This entry holds the densities of states near the Fermi level of 15 crystals of two elements, as calculated with PBE in SIESTA 5.4.2. Unlike the other columns, the mean atomic mass is taken from the formula rather than calculated.

| crystal | structure | DOS within 0.2 eV of the Fermi level (states/eV per atom) | mean atomic mass (u) |
|---|---|---|---|
| PtBi2 | P31m | 0.432 | 204.35 |
| WPb2 | P6_222 | 0.694 | 199.41 |
| W3Mo4 | Fmmm | 0.569 | 133.62 |
| Ag3Au | Cu3Au type | 0.306 | 130.15 |
| TiRe | Cmmm | 0.991 | 117.04 |
| LaPd5 | P6/mmm | 0.862 | 111.83 |
| PtSi | P2_13 | 0.262 | 111.58 |
| In3Pd2 | P-3m1 | 0.312 | 111.46 |
| AlIr | P3m1 | 0.520 | 109.60 |
| WN | NiAs type | 0.402 | 98.92 |
| CrSb2 | I4/mcm | 0.549 | 98.51 |
| Ni3Se2 | R32 | 0.481 | 66.80 |
| YAl2 | cubic Laves | 0.586 | 47.62 |
| FeSi | NiAs type | 0.699 | 41.97 |
| V2B3 | Cmcm | 0.402 | 26.86 |

Of all entries, TiRe shows the highest density of states near the Fermi level (0.991 states/eV per atom) and PtSi the lowest (0.262 states/eV per atom). In this table I see no clear relation between density of states near the Fermi level and mean atomic mass. A pair close in density of states near the Fermi level but not in mean atomic mass is WPb2 and FeSi: density of states near the Fermi level 0.694 states/eV per atom and 0.699 states/eV per atom, mean atomic mass 199.41 u and 41.97 u.